**A table of maximum atomic spin moment and density of states near the Fermi level for point defects in crystals that contain chromium**

This table collects calculated values for 12 point defects in crystals that contain chromium. The properties shown are maximum atomic spin moment and density of states near the Fermi level, and every value comes from PBEsol calculations in Quantum ESPRESSO 7.5.

| crystal | crystal structure | defect | max. spin moment of an atom (μB) | DOS within 0.4 eV of the Fermi level (states/eV per atom) |
|---|---|---|---|---|
| TaCrO4 | Cmmm | Cr-on-Ta antisite, cell of 24 atoms | 2.2 | 0.228 |
| Ti3CrN4 | Pm-3m | Bi-doped, cell of 32 atoms | 1.9 | 0.364 |
| Cr2CuS4 | spinel | Li-doped, cell of 28 atoms | 2.4 | 0.442 |
| CrMoN2 | Pmm2 | Cr-on-Mo antisite, cell of 32 atoms | 0.0 | 0.655 |
| Cr2NiO4 | spinel | O interstitial, cell of 29 atoms | 2.1 | 0.500 |
| Cs2CrS2 | Ibam | 12.5% Br | 3.3 | 0.367 |
| TaNbCr4 | F-43m | Mn-doped, cell of 24 atoms | 3.0 | 0.982 |
| TiCrN2 | P4/mmm | Mn-doped, cell of 32 atoms | 2.6 | 0.471 |
| CrW3C2N2 | Fmm2 | W vacancy (next to 4 C and 2 N), −2.4% biaxial strain in the (001) plane, cell of 23 atoms | 0.7 | 0.322 |
| Nb3CrS6 | P6_322 | N interstitial, cell of 41 atoms | 2.3 | 0.290 |
| TaCrC2 | R-3m | 25% Mn | 1.9 | 0.512 |
| TiCrC2 | R-3m | Cr-on-Ti antisite, cell of 28 atoms | 1.1 | 0.624 |

In this table, the density of states near the Fermi level and the maximum atomic spin moment do not seem to be related in any clear way. Among these crystals, the maximum atomic spin moment is largest for Cs2CrS2 with 12.5% Br, where it reaches 3.3 μB. It is smallest for the Cr-on-Mo antisite in CrMoN2, at 0.0 μB. The 4 crystals that contain nitrogen have a mean maximum atomic spin moment of 1.3 μB, while the rest have a mean of 2.3 μB. It is instructive to compare Bi-doped Ti3CrN4 with Cs2CrS2 with 12.5% Br. Their density of states near the Fermi level is almost the same (0.364 states/eV per atom and 0.367 states/eV per atom), yet the maximum atomic spin moment is 1.9 μB for Bi-doped Ti3CrN4 and 3.3 μB for Cs2CrS2 with 12.5% Br.